Computed gap between filled and empty levels, defect formation energy, maximum shift of a host atom and outward shift of the neighbours for point defects in crystals that contain nitrogen

Calculated values of gap between filled and empty levels, defect formation energy, maximum shift of a host atom and outward shift of the neighbours for 7 point defects in crystals that contain nitrogen are given below. All runs used LDA in CP2K.

| crystal | crystal structure | defect | gap between filled and empty levels (eV) | defect formation energy (eV) | max. shift of a host atom (Å) | mean outward shift of neighbours (Å) |
|---|---|---|---|---|---|---|
| Ge2SiN4 | spinel | Si-on-Ge antisite, cell of 28 atoms | 1.708 | -2.5 | 0.069 | -0.1 |
| InAlN2 | Pmn2_1 | Al-on-In antisite, cell of 32 atoms | 1.397 | -3.1 | 0.235 | -0.2 |
| Sc3AlN4 | P-43m | Al-on-Sc antisite, cell of 32 atoms | 2.466 | 0.8 | 0.137 | -0.1 |
| Ti2BrN2Cl | R3m | Ti vacancy (site 2 of 2), cell of 23 atoms | 0.000 | 10.8 | 0.177 | 0.1 |
| SiGe3Sn2N8 | R3m | Sn-on-Ge antisite, cell of 28 atoms | 1.601 | 1.1 | 0.101 | 0.1 |
| Si3Ge3N8 | R-3m | N vacancy (next to 3 Ge and 1 Si), cell of 27 atoms | 0.000 | 4.3 | 0.028 | 0.0 |
| BN | I-4m2 | B-on-N antisite, −2% biaxial strain in the (001) plane, cell of 32 atoms | 0.000 | 12.1 | 0.134 | 0.1 |

In most cases, a crystal with a higher defect formation energy showed a smaller gap between filled and empty levels. Against this tendency, the gap between filled and empty levels of the Al-on-Sc antisite in Sc3AlN4 (2.466 eV) was larger than that of the Al-on-In antisite in InAlN2 (1.397 eV), even though the Al-on-Sc antisite in Sc3AlN4 had the higher defect formation energy (0.8 eV against -3.1 eV). Each defect was neutral, and its energy referred to exchange of atoms with the pure elements.